## Computed effective electron mass, minimum direct gap and effective hole mass for crystals of four elements

This entry collects 15 crystals of four elements. For each one I list the effective electron mass, minimum direct gap and effective hole mass, calculated in GPAW 26.7.0 at the MS2 level. The crystal structures had been relaxed with PBE before these calculations.

| crystal | structure | electron mass (mₑ) | minimum direct gap (eV) | hole mass (mₑ) |
|---|---|---|---|---|
| NaLi4Ag3S4 | P-43m | 0.23 | 1.30 | 0.53 |
| AlIn2As2P | Cm | 0.07 | 0.89 | 0.16 |
| Mg3Zn2CdSe6 | P3m1 | 0.15 | 1.61 | 0.51 |
| MgZnCdSe3 | P3m1 | 0.14 | 1.41 | 0.35 |
| Li4InAg3S4 | P-43m | 0.69 | 1.20 | 1.24 |
| ZrTi2SnO8 | Imm2 | 0.78 | 2.22 | 2.01 |
| KLi4Ag3S4 | P-43m | 0.22 | 1.19 | 0.54 |
| MgZnCdTe3 | P3m1 | 0.12 | 1.25 | 0.27 |
| HfTi2SnO8 | Imm2 | 0.79 | 2.22 | 2.02 |
| ScAl2GaN4 | Cm | 0.27 | 3.31 | 1.91 |
| Ba2TiPbO6 | Amm2 | 0.68 | 1.41 | 0.59 |
| RbSnIBr2 | P4/mmm | 0.08 | 0.33 | 0.05 |
| Mg5HgTe4Se2 | P3m1 | 0.14 | 0.97 | 0.28 |
| B3SbAsP | P3m1 | 0.33 | 1.85 | 0.27 |
| Al3SbAsP | P3m1 | 0.35 | 1.15 | 0.28 |

As a rough rule, a larger effective electron mass comes with a larger effective hole mass in these crystals. Compare B3SbAsP and Mg3Zn2CdSe6. The effective electron mass of B3SbAsP is larger (0.33 mₑ against 0.15 mₑ), and still its effective hole mass is smaller (0.27 mₑ against 0.51 mₑ). There is one more case of this kind. Although the effective electron mass of Al3SbAsP (0.35 mₑ) is larger than that of KLi4Ag3S4 (0.22 mₑ), the effective hole mass of Al3SbAsP is smaller, 0.28 mₑ compared with 0.54 mₑ for KLi4Ag3S4. Taking only the 3 crystals that contain oxygen, I get a mean effective electron mass of 0.75 mₑ. The others give 0.23 mₑ. I get the smallest effective electron mass for AlIn2As2P (0.07 mₑ) and the largest effective electron mass for HfTi2SnO8 (0.79 mₑ).